This table holds 8 crystals that contain oxygen. The density and band gap shown for each were calculated with PBE in VASP 6.6.1.

| crystal | structure | density (g/cm³) | band gap (eV) |
|---|---|---|---|
| HgPbO2 | Pmma | 10.76 | 0.0 |
| LaIrPb2O6 | R-3 | 9.02 | 0.0 |
| LaTiBi2O6 | P3m1 | 7.87 | 0.0 |
| InAgSi2O6 | I-42m | 6.57 | 0.2 |
| WGeO4 | P2/c | 6.12 | 2.1 |
| ZnCr2O4 | I4_1/amd | 5.24 | 1.4 |
| InBO3 | Pmmn | 5.01 | 1.8 |
| LiAlO2 | P3m1 | 2.66 | 2.0 |

Crystals with a larger band gap mostly have a lower density. Not every pair fits. The density of WGeO4 is higher than that of InBO3 (6.12 g/cm³ against 5.01 g/cm³), although the band gap of WGeO4 is larger (2.1 eV against 1.8 eV). Of all entries, HgPbO2 has the highest density, at 10.76 g/cm³, and LiAlO2 the lowest, at 2.66 g/cm³. With PBE, volumes usually come out slightly larger than measured, which makes the densities slightly too low. Keep in mind that these calculations say nothing about whether each crystal can actually be made. Some are known only on paper.